We start from a table of 10 crystals of space group I4/mmm. For each one it gives the volume per atom, density and formation energy, as calculated with MACE-MPA-0 in MACE 0.3.16.

| crystal | volume per atom (Å³) | density (g/cm³) | formation energy (eV/atom) |
|---|---|---|---|
| Al2Co | 12.597 | 5.0 | −0.415 |
| Mg2InPO2 | 14.637 | 4.3 | −1.619 |
| CaPd2Si2 | 17.713 | 5.8 | −0.799 |
| Ti2Ag | 17.216 | 6.5 | −0.067 |
| LaPt2Si2 | 18.438 | 10.5 | −1.045 |
| Fe2Ni | 11.595 | 8.1 | −0.001 |
| TiTa2C3 | 10.840 | 11.4 | −0.776 |
| SiO2 | 17.812 | 1.9 | −2.972 |
| TiSi2O6 | 8.187 | 4.5 | −2.157 |
| ZrAl3 | 17.188 | 4.2 | −0.476 |

The largest volume per atom in the table is that of LaPt2Si2, at 18.438 Å³. At the other end stands TiSi2O6, with 8.187 Å³. If we sort the crystals by volume per atom, the formation energy goes up and down without a clear pattern. Look at CaPd2Si2 (volume per atom 17.713 Å³, formation energy −0.799 eV/atom) and SiO2 (volume per atom 17.812 Å³, formation energy −2.972 eV/atom): close in the one, clearly apart in the other.